## Calculated band gaps of crystals of space group Fm-3m that contain oxygen

For 11 crystals of space group Fm-3m that contain oxygen, the band gaps were calculated with RPBE using GPAW 26.7.0, and the results are given in the following table. Before these calculations, the structures had been relaxed using PBEsol. No calculation was needed for the mean atomic mass, which was derived from the formula of each crystal.

| crystal | mean atomic mass (u) | band gap (eV) |
|---|---|---|
| ZrTiPb2O6 | 64.9 | 2.406 |
| La2ScAlO6 | 44.6 | 3.323 |
| Sr2HfTiO6 | 49.8 | 2.646 |
| La2AlFeO6 | 45.7 | 0.000 |
| ZrHfPb2O6 | 78.0 | 2.505 |
| Ti2GeSnO6 | 38.3 | 1.310 |
| BaTi2SnO6 | 44.8 | 1.485 |
| Sr2VGaO6 | 39.2 | 1.482 |
| Sr2TiPbO6 | 52.6 | 2.064 |
| Sr2ZrTiO6 | 41.0 | 2.556 |
| La2AlRuO6 | 50.2 | 0.000 |

For Sr2HfTiO6 and La2AlRuO6, the mean atomic mass was close (49.8 u and 50.2 u), whereas the band gap was not: 2.646 eV for Sr2HfTiO6 and 0.000 eV for La2AlRuO6. The mean atomic mass and the band gap did not appear to be related in any clear way for these crystals. Averaged over the 3 crystals that contain zirconium, the band gap was 2.489 eV, and over the remaining ones 1.539 eV.